Results for crystals of space group Pm-3m that contain sulfur: Poisson's ratio, Debye temperature, longitudinal speed of sound and formation energy

Using Quantum ESPRESSO at the LDA level, we calculated the Poisson's ratio, Debye temperature, longitudinal speed of sound and formation energy of 6 crystals of space group Pm-3m that contain sulfur. The results are tabulated below.

| crystal | Poisson's ratio | elastic Debye temperature (K) | longitudinal speed of sound (km/s) | formation energy (eV/atom) |
|---|---|---|---|---|
| YPb3S4 | 0.35 | 206.3 | 3.7 | -0.934 |
| ScPb3S4 | 0.32 | 238.7 | 3.9 | -0.814 |
| SrPb3S4 | 0.28 | 248.9 | 4.0 | -1.064 |
| Sr4TeS3 | 0.24 | 299.8 | 4.7 | -2.106 |
| Y3PbS4 | 0.29 | 333.8 | 5.1 | -1.772 |
| Sc3PbS4 | 0.27 | 393.5 | 5.7 | -1.553 |

As a rule, though not in every case, the formation energy is higher where the Poisson's ratio is higher. The tendency does not hold for YPb3S4 and ScPb3S4. The Poisson's ratio is 0.35 for YPb3S4 and 0.32 for ScPb3S4, while the formation energy is -0.934 eV/atom and -0.814 eV/atom respectively, so the formation energy of YPb3S4 is lower. Of the crystals listed, ScPb3S4 has the highest formation energy (-0.814 eV/atom) and Sr4TeS3 the lowest (-2.106 eV/atom).